The 11 films with (11-20) faces in the table are listed with their surface energy and band gap. These were obtained from calculations with LDA in Quantum ESPRESSO.

```
crystal            crystal structure   film  surface energy (J/m²)  band gap (eV)
MnBi(11-20)                NiAs type  8.3 Å                    1.0          0.000
TaNbC2(11-20)                  P-6m2  5.5 Å                    2.5          0.000
Si2Ge2SnC(11-20)                P3m1  5.6 Å                    1.2          0.000
IrMo(11-20)                  WC type  5.5 Å                    3.5          0.000
AlGa4P5(11-20)                   R3m  3.8 Å                    0.8          1.776
In2CuIrSn2(11-20)               R-3m  4.5 Å                    1.0          0.000
Cd2TeSe(11-20)                  P3m1  6.6 Å                    0.3          1.635
LaY(11-20)                   WC type  5.3 Å                    1.1          0.000
GaInAsN(11-20)                   R3m  5.6 Å                    0.9          0.235
AuPd(11-20)                     R-3m  9.8 Å                    1.9          0.000
ZrMoCN(11-20)                   P3m1  6.0 Å                    3.0          0.000
```

Highest value of surface energy: IrMo(11-20), 3.5 J/m². Lowest value: Cd2TeSe(11-20), 0.3 J/m². A larger band gap generally goes with a lower surface energy. An exception: AlGa4P5(11-20), with a larger band gap than Cd2TeSe(11-20) (1.776 eV against 1.635 eV), has a surface energy of 0.8 J/m², which is higher than the 0.3 J/m² of Cd2TeSe(11-20).